### Calculated minimum direct gaps of crystals of space group Cm that contain nitrogen

The table summarizes PBEsol results from VASP 6.6.1 for the minimum direct gaps of 8 crystals of space group Cm that contain nitrogen. Only the mean atomic mass is not computed here. It is fixed by the formula of each crystal.

\begin{tabular}{lrr}
\hline
crystal & minimum direct gap (eV) & mean atomic mass (u) \\
\hline
Sc2AlBN4 & 2.402 & 22.97 \\
Cs4N3Cl3 & 2.351 & 68.00 \\
Al2InB3N6 & 1.826 & 23.77 \\
Sc2GaIn3N6 & 1.407 & 49.01 \\
Y2ScGaN4 & 1.238 & 43.56 \\
GaIn2Sb3N6 & 0.829 & 62.39 \\
InB5N6 & 0.783 & 21.08 \\
InB2SbN2 & 0.374 & 47.70 \\
\hline
\end{tabular}

At one end of the range sits Sc2AlBN4, with a minimum direct gap of 2.402 eV. At the other end is InB2SbN2, with 0.374 eV. We find no consistent pattern linking the mean atomic mass to the minimum direct gap in this table. Taken as a group, the 5 crystals that contain indium show a mean minimum direct gap of 1.044 eV. For the remaining crystals the mean is 1.997 eV.